### Crystals that contain cobalt: formation energy and maximum atomic spin moment

In this example, 12 crystals that contain cobalt are compared. Their formation energy and maximum atomic spin moment were calculated with PBEsol, using Quantum ESPRESSO 7.5. The mean atomic mass is not calculated in the same way as the other columns. It is obtained from the formula alone.

<table>
<tr><th>crystal</th><th>structure</th><th>formation energy (eV/atom)</th><th>max. spin moment of an atom (μB)</th><th>mean atomic mass (u)</th></tr>
<tr><td>CoCuIr4O8</td><td>F-43m</td><td>−0.473</td><td>2.24</td><td>72.81</td></tr>
<tr><td>Co3Sn2S2</td><td>R-3m</td><td>−0.437</td><td>0.32</td><td>68.33</td></tr>
<tr><td>MnCo2B</td><td>Pnma</td><td>−0.257</td><td>2.46</td><td>45.90</td></tr>
<tr><td>AlCo3</td><td>Cu3Au type</td><td>−0.155</td><td>1.35</td><td>50.95</td></tr>
<tr><td>YCo4Ni</td><td>Cmmm</td><td>−0.118</td><td>1.58</td><td>63.89</td></tr>
<tr><td>Co8Pt</td><td>I4/mmm</td><td>−0.004</td><td>1.75</td><td>74.06</td></tr>
<tr><td>Mn2Co2Ni3Pd</td><td>Pmm2</td><td>−0.002</td><td>3.16</td><td>63.78</td></tr>
<tr><td>Co6NiPd</td><td>Pmm2</td><td>0.051</td><td>1.78</td><td>64.84</td></tr>
<tr><td>Co2NiPd2</td><td>R3m</td><td>0.076</td><td>1.87</td><td>77.88</td></tr>
<tr><td>CoNi2Cu</td><td>P2/m</td><td>0.080</td><td>1.73</td><td>59.97</td></tr>
<tr><td>CoCu</td><td>Pmmn</td><td>0.118</td><td>1.59</td><td>61.24</td></tr>
<tr><td>Co2Ru</td><td>CdI2 type</td><td>0.195</td><td>1.52</td><td>72.98</td></tr>
</table>

From these values, no clear connection between formation energy and maximum atomic spin moment can be drawn. If only the 3 crystals that contain palladium are considered, a mean maximum atomic spin moment of 2.27 μB is obtained, compared with 1.62 μB for the remaining crystals. The maximum atomic spin moment ranges from 0.32 μB for Co3Sn2S2 to 3.16 μB for Mn2Co2Ni3Pd.